The table holds calculated transverse speed of sound, Poisson's ratio and formation energy for 10 crystals of space group Cm. All runs used PET-MAD-S 1.6 in UPET 0.3.1.

```
crystal	transverse speed of sound (km/s)	Poisson's ratio	formation energy (eV/atom)
W2MoSi3Ge3	3.90	0.18	-0.13
GaBP2	4.76	0.20	-0.36
TaNb5AsP5	3.59	0.26	-1.04
AlGaIn3As2P3	2.72	0.28	-0.45
TaNbMo3	2.66	0.30	-0.10
TaNb5Sb6	2.38	0.31	-0.16
Zn2Cd3TeSe4	1.87	0.33	-0.75
GeSn2Sb	1.71	0.33	0.18
Zn2AlAgSeS3	2.38	0.34	-0.92
Mg4Te3S	1.93	0.35	-1.19
```

Where the transverse speed of sound is higher, the Poisson's ratio is usually lower. Mg4Te3S and GeSn2Sb do not fit the tendency. With 1.93 km/s against 1.71 km/s, Mg4Te3S has the higher transverse speed of sound, while its Poisson's ratio of 0.35 is higher than the 0.33 of GeSn2Sb. For the 3 entries that contain phosphorus, the mean transverse speed of sound comes to 3.69 km/s. For the others it is 2.40 km/s. The transverse speed of sound is highest for GaBP2 and lowest for GeSn2Sb, at 4.76 km/s and 1.71 km/s respectively.